Crystals of space group Pm: formation energies

For 16 crystals of space group Pm, formation energies were computed with GPAW 26.7.0 at the r2SCAN level and are collected below. No calculation enters the mean atomic mass, which is fixed by the formula.

<table>
<tr><th>crystal</th><th>formation energy (eV/atom)</th><th>mean atomic mass (u)</th></tr>
<tr><td>HfSi7C8</td><td>-0.22</td><td>29.45</td></tr>
<tr><td>Ti3VSi2Ge2</td><td>-0.60</td><td>49.50</td></tr>
<tr><td>BaCaZrHfO6</td><td>-3.55</td><td>54.31</td></tr>
<tr><td>ZrTiSiGe</td><td>-0.81</td><td>59.95</td></tr>
<tr><td>TiRuWN3</td><td>-0.54</td><td>62.47</td></tr>
<tr><td>Al7Ga2InSb6As4</td><td>-0.36</td><td>73.67</td></tr>
<tr><td>TaNbW2Si6Ge2</td><td>-0.27</td><td>79.61</td></tr>
<tr><td>Al2GaIn2Sb3As2</td><td>-0.32</td><td>86.85</td></tr>
<tr><td>TaNb2MoAs8</td><td>-0.51</td><td>88.51</td></tr>
<tr><td>In6SbAs4P</td><td>-0.35</td><td>95.11</td></tr>
<tr><td>In4Sb2AsP</td><td>-0.28</td><td>101.09</td></tr>
<tr><td>AlGaIn2Sb4</td><td>-0.23</td><td>101.67</td></tr>
<tr><td>In3Ge2BiTe8</td><td>-0.08</td><td>122.82</td></tr>
<tr><td>ScGe4Bi3Te10</td><td>-0.28</td><td>124.36</td></tr>
<tr><td>Bi4Se4IBr3</td><td>-0.66</td><td>126.53</td></tr>
<tr><td>Bi4Se4I3Br</td><td>-0.60</td><td>134.37</td></tr>
</table>

In this set, mean atomic mass and formation energy appear unrelated.